## Crystals that contain germanium: density, mean nearest-neighbour distance and maximum zone-centre phonon frequency without LO shift

The following table collects calculated density, mean nearest-neighbour distance and maximum zone-centre phonon frequency without LO shift for 13 crystals that contain germanium. We obtain them with SevenNet-0 in SevenNet 0.13.0.

| crystal | structure | density (g/cm³) | mean nearest-neighbour distance (Å) | max. phonon at Γ, no LO shift (cm⁻¹) |
|---|---|---|---|---|
| PdPt3Si3Ge | Pm | 11.2 | 2.45 | 340 |
| ZnCo2Ge | Heusler | 9.0 | 2.49 | 207 |
| Co3PdSiGe | Pm | 8.7 | 2.35 | 364 |
| CoNiSiGe | P4mm | 7.4 | 2.36 | 390 |
| Co4Si3Ge | R3 | 7.2 | 2.34 | 396 |
| Ti3Co3Si2Ge | P-6 | 6.3 | 2.43 | 389 |
| Zn3In2GeO8 | Cm | 6.0 | 1.98 | 711 |
| GeSnO3 | cubic perovskite | 6.0 | 2.20 | 785 |
| La2ZnSi3Ge3 | Amm2 | 5.6 | 2.60 | 331 |
| Ge9Pb | R3m | 5.5 | 2.52 | 207 |
| Zr3NbGe2C2 | Cmm2 | 5.5 | 2.23 | 663 |
| Si3Ge4Sn | P-43m | 4.4 | 2.46 | 331 |
| Si5Ge3 | Pmm2 | 3.5 | 2.39 | 384 |

The mean nearest-neighbour distance does not follow the density in any clear way here. The density ranges from 3.5 g/cm³ for Si5Ge3 to 11.2 g/cm³ for PdPt3Si3Ge.